**Band gaps of crystals that contain sulfur**

Calculations with revPBE in ABINIT gave band gaps for 9 crystals that contain sulfur, as tabulated below. All structures had been relaxed with PBE before these calculations. Mean atomic mass is taken from the formula and is not an output of the calculations. Calculations with revPBE usually give band gaps below the measured ones.

```
crystal,band gap (eV),mean atomic mass (u)
NiCuRh4S8 (F-43m),0.000,56.45
NaLuS2 (R-3m),2.422,65.52
Zn3Cd3Se2S4 (P3m1),0.789,68.30
KLuS2 (R-3m),2.474,69.55
CsLuS2 (R-3m),2.260,93.00
Ta3S4 (P6_3/m),0.000,95.87
Ru2Sb2TeS (P2_1),0.713,100.89
BaPt2S3 (P4_12_12),0.933,103.95
ZnPb4Te3S2 (Cm),0.832,134.11
```

Zn3Cd3Se2S4 and KLuS2 have nearly the same mean atomic mass, 68.30 u and 69.55 u, but clearly different band gap: 0.789 eV against 2.474 eV. The data show no consistent pattern between mean atomic mass and band gap. Mean band gap is 2.385 eV for the 3 crystals that contain lutetium and 0.544 eV for the rest.